# Debye temperature, bulk modulus and longitudinal speed of sound of crystals of three elements

This table collects Debye temperature, bulk modulus and longitudinal speed of sound for 7 crystals of three elements, each calculated with PBEsol in the unnamed code.

| crystal | structure | elastic Debye temperature (K) | bulk modulus (GPa) | longitudinal speed of sound (km/s) |
|---|---|---|---|---|
| SiGe2Pb3 | P3m1 | 184.0 | 43 | 3.2 |
| Zn2CdO3 | Cmc2_1 | 318.3 | 131 | 5.3 |
| LaWO4 | Cmmm | 356.1 | 173 | 5.6 |
| TiTaSi4 | P2/c | 597.0 | 174 | 7.2 |
| ThPt2Si2 | Fmmm | 269.2 | 176 | 4.4 |
| Nb5MoN6 | P-31m | 746.9 | 339 | 8.5 |
| NbMoN2 | P-31m | 712.8 | 355 | 8.3 |

As a rule, the entries with a higher Debye temperature are also those with a higher bulk modulus. LaWO4 and ThPt2Si2 go against this: LaWO4 has the higher Debye temperature of the two (356.1 K against 269.2 K), yet its bulk modulus is lower, 173 GPa against 176 GPa.